**Progress table: band gap and effective electron mass of crystals of space group R3m**

The table below lists the band gap and effective electron mass I have calculated so far for 8 crystals of space group R3m, using RPBE in SIESTA. I did not relax the structures in this step. They come from an earlier relaxation with PBE. I list the mean atomic mass for reference. It comes from the chemical formula, not from the calculations.

| crystal | band gap (eV) | electron mass (mₑ) | mean atomic mass (u) |
|---|---|---|---|
| Si7Ge3 | 0.66 | 0.28 | 41.45 |
| Cd5Se4S | 0.81 | 0.08 | 91.00 |
| Mg2Zn2HgTe5 | 0.89 | 0.09 | 101.80 |
| Mg2ZnHgTe4 | 0.90 | 0.10 | 103.12 |
| InGaZnO4 | 1.33 | 0.19 | 44.85 |
| ScInCdO4 | 1.34 | 0.25 | 48.03 |
| MgZn4Te5 | 1.50 | 0.11 | 92.38 |
| ZrHfPb2O6 | 3.14 | 0.37 | 78.01 |

Broadly, a crystal with a larger effective electron mass has a lower mean atomic mass in these results. I note an exception in Mg2ZnHgTe4 compared with Cd5Se4S: its effective electron mass is larger (0.10 mₑ versus 0.08 mₑ), while its mean atomic mass is higher (103.12 u versus 91.00 u).